Calculated maximum shift of a host atom, defect formation energy and outward shift of the neighbours for nitrogen vacancies

Values of maximum shift of a host atom, defect formation energy and outward shift of the neighbours were calculated for 8 nitrogen vacancies using PBEsol in VASP 6.6.1 and are tabulated here.

```
crystal,crystal structure,defect,max. shift of a host atom (Å),defect formation energy (eV),mean outward shift of neighbours (Å)
AlGa3P2N2,P3m1,"N vacancy (next to 4 Ga), cell of 31 atoms",0.616,1.95,-0.10
Ga5InN6,R3,"N vacancy (site 3 of 4), cell of 23 atoms",0.356,3.04,-0.09
AlGa5N6,P31m,"N vacancy (site 3 of 3), cell of 35 atoms",0.082,4.37,-0.06
ScAl2N3,P3m1,"N vacancy (next to 1 Al and 3 Sc), cell of 23 atoms",0.033,4.42,-0.02
ZnSnN2,P-6m2,"N vacancy (next to 2 Sn and 3 Zn), cell of 31 atoms",0.797,0.44,0.05
Sc5GaN6,C2/m,"N vacancy (site 2 of 2), cell of 35 atoms",0.122,3.06,0.06
Zr3Si3N8,R3,"N vacancy (next to 2 Si), cell of 27 atoms",0.313,3.74,0.08
Ti2InN3,P-3m1,"N vacancy (next to 6 Ti), cell of 23 atoms",0.082,3.96,0.08
```

The largest and smallest values of defect formation energy are found for the N vacancy in ScAl2N3 (4.42 eV) and the N vacancy in ZnSnN2 (0.44 eV) respectively. The maximum shift of a host atom mostly decreases as the defect formation energy increases, with some exceptions. Compare the N vacancy in Zr3Si3N8 and the N vacancy in Sc5GaN6: the defect formation energy is 3.74 eV for the N vacancy in Zr3Si3N8 and 3.06 eV for the N vacancy in Sc5GaN6, so the N vacancy in Zr3Si3N8 has the higher defect formation energy. Its maximum shift of a host atom is nevertheless larger, at 0.313 Å against 0.122 Å. The defects are neutral, and their energies are for atoms exchanged with the pure elements.